Minimum direct gap and ionisation energy for a set of films with (110) faces

This table holds the minimum direct gap and ionisation energy of 6 films with (110) faces. All values were computed in GPAW at the MS2 level. These values rest on structures relaxed earlier with r2SCAN.

\begin{tabular}{lrrrr}
\hline
crystal & crystal structure & film & minimum direct gap (eV) & ionisation energy (eV) \\
\hline
TiRhAs(110) & half-Heusler & 4.1 Å & 0.515 & 4.218 \\
SnC(110) & zinc blende & 5.4 Å, H-capped & 2.606 & 4.823 \\
LiGaSe2(110) & I-42d & 10.4 Å & 2.829 & 6.245 \\
AlN(110) & zinc blende & 9.3 Å & 3.214 & 5.712 \\
Li2Se(110) & antifluorite & 4.3 Å & 3.666 & 5.360 \\
LiCl(110) & rock salt & 5.4 Å & 5.144 & 6.575 \\
\hline
\end{tabular}

Of the crystals in the table, LiCl(110) has the highest ionisation energy, 6.575 eV, and TiRhAs(110) the lowest, 4.218 eV. In most cases a crystal whose ionisation energy is higher than another's also has a minimum direct gap that is larger. This does not hold for LiGaSe2(110) against Li2Se(110). With 6.245 eV its ionisation energy is higher than the 5.360 eV of Li2Se(110), but its minimum direct gap is smaller: 2.829 eV compared with 3.666 eV.